Table of maximum atomic spin moments for crystals that contain niobium

This table gives the maximum atomic spin moments for 11 crystals that contain niobium. The values come from calculations with PBEsol, done in GPAW 26.7.0. The column with the mean atomic mass is not a computed result. It is derived from the formula.

| crystal | structure | mean atomic mass (u) | max. spin moment of an atom (μB) |
|---|---|---|---|
| Nb7Fe6 | R-3m | 75.80 | 1.121 |
| NbFeCo3Cu3 | P-4m2 | 64.52 | 2.782 |
| TiNbCo4 | F-43m | 62.75 | 0.213 |
| TaNbCrN3 | P3m1 | 61.31 | 2.035 |
| HfNbCrN3 | P3m1 | 60.90 | 2.079 |
| NbAl2Co | P4/mmm | 51.45 | 0.454 |
| Ti2TaNbO8 | C2/m | 41.47 | 0.246 |
| HfTi2NbO8 | Cmm2 | 41.26 | 0.237 |
| NbVO4 | Pc | 34.64 | 1.575 |
| TiNb2VO8 | Cm | 34.38 | 1.592 |
| ZrTi2NbO8 | I-4m2 | 33.99 | 0.440 |

- Of all crystals in the table, NbFeCo3Cu3 has the largest maximum atomic spin moment, at 2.782 μB. The smallest maximum atomic spin moment belongs to TiNbCo4, at 0.213 μB.
- The data give no clear trend between the maximum atomic spin moment and the mean atomic mass.
- If only the 5 crystals that contain titanium are counted, the mean maximum atomic spin moment is 0.546 μB. The other crystals give a mean of 1.674 μB.

A calculated crystal is not necessarily one that can be made. These calculations do not decide this. Some of the crystals here are known only on paper.